For 16 crystals of two elements, the densities of states near the Fermi level were calculated at the WC level using SIESTA. The results are collected in the following table. The crystal structures were relaxed beforehand with PBE. Note on the columns: the mean atomic mass is obtained from the formula, not from the calculations.

| crystal | structure | mean atomic mass (u) | DOS within 0.2 eV of the Fermi level (states/eV per atom) |
|---|---|---|---|
| AlCu | C2/m | 45.26 | 0.21 |
| Cu3Sn | P6_3/mmc | 77.34 | 0.26 |
| Ag3Au | P6_3/mmc | 130.15 | 0.29 |
| VB | Cmcm | 30.88 | 0.30 |
| ZnAl | R-3m | 46.18 | 0.31 |
| SrAu2 | P6/mmm | 160.52 | 0.32 |
| PtSn4 | Ccce | 133.98 | 0.34 |
| Ga4Mo | Immm | 74.97 | 0.34 |
| PtBi2 | P31m | 204.35 | 0.40 |
| TiN | rock salt | 30.94 | 0.42 |
| AlNi | CsCl type | 42.84 | 0.42 |
| WMo | P4/mmm | 139.90 | 0.54 |
| Cr3Ga | Pm-3n | 56.43 | 0.69 |
| Fe2O3 | R-3c | 31.94 | 0.88 |
| FeNi5 | P-3m1 | 58.22 | 1.38 |
| CuPt3 | Pmmm | 162.20 | 1.39 |

Plotting the mean atomic mass against the density of states near the Fermi level for these entries gives no recognizable trend.